Table 1 gives calculated values of change in volume per atom, distance to the site's neighbours and substitution energy for 10 mercury-doped crystals. The calculations used PBEsol and were run in VASP.

| crystal | crystal structure | defect | change in volume (%) | mean distance to neighbours (Å) | substitution energy (eV) |
|---|---|---|---|---|---|
| AlCuSi2O6 | C2/c | Hg-doped, cell of 40 atoms | -5.587 | 2.2960 | 7.4 |
| AgInTe2 | R-3m | Hg-doped, cell of 28 atoms | -0.414 | 3.0330 | 0.6 |
| InNi6As | P4/mmm | Hg-doped, cell of 32 atoms | 0.264 | 2.6220 | 1.1 |
| CdO | rock salt | Hg-doped, cell of 32 atoms | 0.668 | 2.4067 | 1.8 |
| MgAl2S4 | Pnma | Hg-doped, cell of 28 atoms | 0.955 | 2.4909 | 3.9 |
| Ba2ZnSb2 | Ibam | Hg-doped, cell of 30 atoms | 1.130 | 2.8831 | 0.2 |
| Na3BiO4 | P2/c | Hg-doped, cell of 32 atoms | 2.205 | 2.4347 | 2.6 |
| BP | zinc blende | Hg-doped, cell of 54 atoms | 3.317 | 2.3079 | 5.4 |
| Zn2GaCuSe4 | I-42m | Hg-doped, cell of 32 atoms | 3.518 | 2.6473 | 1.3 |
| LiTaO3 | R3c | Hg-doped, cell of 40 atoms | 4.603 | 2.5521 | 5.8 |

Of the crystals listed, Hg-doped AgInTe2 has the largest distance to the site's neighbours, at 3.0330 Å. The smallest distance to the site's neighbours belongs to Hg-doped AlCuSi2O6, at 2.2960 Å. In most cases, a higher substitution energy goes with a smaller distance to the site's neighbours. Hg-doped LiTaO3 runs against this tendency when compared with Hg-doped CdO. Its substitution energy is higher, with 5.8 eV as opposed to 1.8 eV. Its distance to the site's neighbours, however, is larger, with 2.5521 Å as opposed to 2.4067 Å. The mean distance to the site's neighbours is 2.4224 Å over the 4 crystals that contain oxygen. Over all other crystals it is 2.6640 Å.

Defects here are uncharged. The pure elements serve as the reservoir for atoms added or removed.